The table below lists the densities of states near the Fermi level of 10 crystals of three elements, calculated with LDA in VASP. Structural relaxation preceded the calculations and was carried out with PBEsol. The chemical formula fixes the mean atomic mass, so this quantity requires no calculation.

```
crystal    structure  mean atomic mass (u)  DOS within 0.2 eV of the Fermi level (states/eV per atom)
HfTiN2         P-6m2                 63.59                                                        0.3
TiNiSi2         Pmmn                 40.68                                                        0.3
TiVC2         P4/mmm                 30.71                                                        0.4
Hg2TeS          Pmmn                140.21                                                        0.4
HfTiGe2         Amm2                 92.90                                                        0.5
NaFeAs        P4/nmm                 51.25                                                        0.5
Nb3InN4        Pm-3m                 56.20                                                        0.6
Sc2Ta2Al3     P6/mmm                 76.11                                                        0.6
Ti2VSi3         Amm2                 38.49                                                        0.7
Mn3Ga2Fe3       Amm2                 58.97                                                        1.1
```

Within this set, the density of states near the Fermi level does not follow the mean atomic mass in any recognizable way.